## Calculated formation energy, volume per atom and density for crystals of space group P-3m1

Take 11 crystals of space group P-3m1. Their formation energy, volume per atom and density were worked out with AM05 in SIESTA 5.4.2, and that is what the table shows. The mean atomic mass is just the formula worked out, not something the calculations produce.

\begin{tabular}{lrrrr}
\hline
crystal & formation energy (eV/atom) & volume per atom (Å³) & mean atomic mass (u) & density (g/cm³) \\
\hline
W2MoSe9 & 0.24 & 29.86 & 97.86 & 5.4 \\
Mg2ZnTe3 & -0.56 & 25.00 & 82.80 & 5.5 \\
Sc2GaInS6 & -1.07 & 22.26 & 46.68 & 3.5 \\
Hg3Te2Se & -0.23 & 25.14 & 155.99 & 10.3 \\
GeSn2Se3 & -0.41 & 25.35 & 91.16 & 6.0 \\
CaCd2Sb2 & -0.43 & 28.25 & 101.68 & 6.0 \\
Mg4ZnSnO6 & -2.15 & 10.57 & 31.44 & 4.9 \\
Sc2GaInSe6 & -0.93 & 25.92 & 74.83 & 4.8 \\
La2O3 & -3.45 & 16.18 & 65.16 & 6.7 \\
Al3Ag & -0.02 & 16.03 & 47.20 & 4.9 \\
Sc2GaInO6 & -2.53 & 12.29 & 37.04 & 5.0 \\
\hline
\end{tabular}

Of all the crystals here, the formation energy is highest for W2MoSe9 (0.24 eV/atom) and lowest for La2O3 (-3.45 eV/atom). The formation energy and the mean atomic mass go the same way on the whole, in that the higher the one, the higher the other, as a rule rather than without fail. The tendency does not hold for every pair. Al3Ag has the higher formation energy (-0.02 eV/atom against -0.56 eV/atom for Mg2ZnTe3), yet its mean atomic mass of 47.20 u is lower than that of Mg2ZnTe3, at 82.80 u.